The table lists lattice parameter a and lattice parameter b for 7 crystals of space group P2/m that contain nitrogen. All values were calculated with PBE in VASP.

```
crystal,a (Å),b (Å)
NbMo3N4,4.98,2.89
ZrTiN2,5.43,3.14
HfV2MoN4,4.96,2.89
FeMo3N4,4.94,2.84
Ti8Al4CN3,5.22,3.01
ScAl2InN4,5.29,3.08
HfTiCr2N4,5.07,3.09
```

Of all entries, ZrTiN2 shows the largest lattice parameter b (3.14 Å) and FeMo3N4 the smallest (2.84 Å). Lattice parameter b and lattice parameter a tend to rise together. A larger lattice parameter b usually comes with a larger lattice parameter a.

Against the trend, HfTiCr2N4 has a larger lattice parameter b than Ti8Al4CN3, 3.09 Å against 3.01 Å, and a lattice parameter a that is smaller, 5.07 Å against 5.22 Å. Split the table into the 3 crystals that contain molybdenum and the rest. The mean lattice parameter b is 2.87 Å in the first group and 3.08 Å in the second.